## Computed band gap and lattice parameter a for crystals of space group P6_3mc

The following table gives band gap and lattice parameter a for 9 crystals of space group P6_3mc. The values were obtained with MS2, as implemented in GPAW. Mean atomic masses are obtained from the chemical formula, not from the calculations.

| crystal | band gap (eV) | mean atomic mass (u) | a (Å) |
|---|---|---|---|
| GeC | 2.2 | 42.32 | 3.236 |
| SnC | 0.8 | 65.36 | 3.560 |
| HfC | 0.0 | 95.25 | 3.773 |
| ZnS | 2.5 | 48.72 | 3.811 |
| KSnP | 1.3 | 62.93 | 3.972 |
| KSnAs | 0.8 | 77.58 | 4.096 |
| SiSn | 0.8 | 73.40 | 4.240 |
| KSnSb | 0.6 | 93.19 | 4.350 |
| LuAuGe | 0.0 | 148.19 | 4.378 |

The band gap decreases steadily down the group in the series KSnP 1.3 eV, KSnAs 0.8 eV, KSnSb 0.6 eV. The mean atomic mass and the band gap tend to run in opposite directions: a higher mean atomic mass usually comes with a smaller band gap. ZnS does not follow this tendency: its mean atomic mass is higher than that of GeC (48.72 u compared with 42.32 u), yet its band gap is larger (2.5 eV compared with 2.2 eV).